# Volume per atom and density for a set of crystals of space group P2/m

Calculations with PBEsol in the unnamed code were carried out for 9 crystals of space group P2/m, and the resulting volume per atom and density are tabulated below.

| crystal | volume per atom (Å³) | density (g/cm³) |
|---|---|---|
| MnFe2Co2Ni7 | 10.631 | 9.1 |
| Lu2Fe3Ru3Si4 | 14.370 | 9.0 |
| W18O49 | 13.157 | 7.7 |
| ZrTiN2 | 10.584 | 6.6 |
| Zr2HfTiO8 | 12.047 | 6.2 |
| Ti2SiGe | 14.819 | 5.5 |
| VCuBr2F | 19.069 | 5.1 |
| Ti4Si3Ge | 14.549 | 5.0 |
| TaNbS5 | 23.866 | 4.3 |

A tendency can be seen in the table: where the density is higher, the volume per atom is usually smaller. An exception to this is found in Lu2Fe3Ru3Si4 and ZrTiN2. The density of Lu2Fe3Ru3Si4 is higher (9.0 g/cm³ against 6.6 g/cm³), yet its volume per atom is larger, at 14.370 Å³ compared with 10.584 Å³. For Lu2Fe3Ru3Si4, the mean atomic mass is 77.75 u, whereas for ZrTiN2 it is 41.78 u. This difference is large enough that Lu2Fe3Ru3Si4 is the denser crystal, even though each of its atoms occupies more volume. The density ranges from 4.3 g/cm³ for TaNbS5 to 9.1 g/cm³ for MnFe2Co2Ni7. It should be kept in mind that such calculations cannot establish whether every crystal listed can be made. Some are known only on paper.